**Density and mean nearest-neighbour distance of crystals of space group P3m1**

The table lists the density and mean nearest-neighbour distance of 12 crystals of space group P3m1, calculated with GFN1-xTB in tblite 0.8.0. The mean atomic mass is not a result of the calculations but follows directly from the chemical formula.

```
crystal	mean atomic mass (u)	density (g/cm³)	mean nearest-neighbour distance (Å)
W4SeS7	86.6	8.332	2.426
Ga4SbN3	55.3	5.757	2.086
SiSn2	88.5	4.938	2.625
SiGe6Sn	72.8	4.846	2.497
Al3InP4	40.0	2.919	2.423
Al3As2P	43.6	3.367	2.394
Si3Sn	50.7	3.495	2.441
AlGa5As5P	65.1	4.623	2.465
AlIn5AsP5	69.2	4.462	2.533
NbWMo2Se8	91.7	8.006	2.550
Si3Ge9Sn4	75.8	4.881	2.506
Si6GeSn	45.0	3.204	2.436
```

A larger mean nearest-neighbour distance is, for most entries, accompanied by a higher mean atomic mass. Compared with W4SeS7, AlGa5As5P combines a larger mean nearest-neighbour distance (2.465 Å versus 2.426 Å) with a lower mean atomic mass (65.1 u versus 86.6 u), contrary to the tendency stated above. Among these crystals, SiSn2 has the largest mean nearest-neighbour distance (2.625 Å) and Ga4SbN3 the smallest mean nearest-neighbour distance (2.086 Å). A similar mean nearest-neighbour distance does not imply a similar mean atomic mass: W4SeS7 and Si3Sn agree closely in mean nearest-neighbour distance (2.426 Å and 2.441 Å), yet their mean atomic masses are 86.6 u and 50.7 u.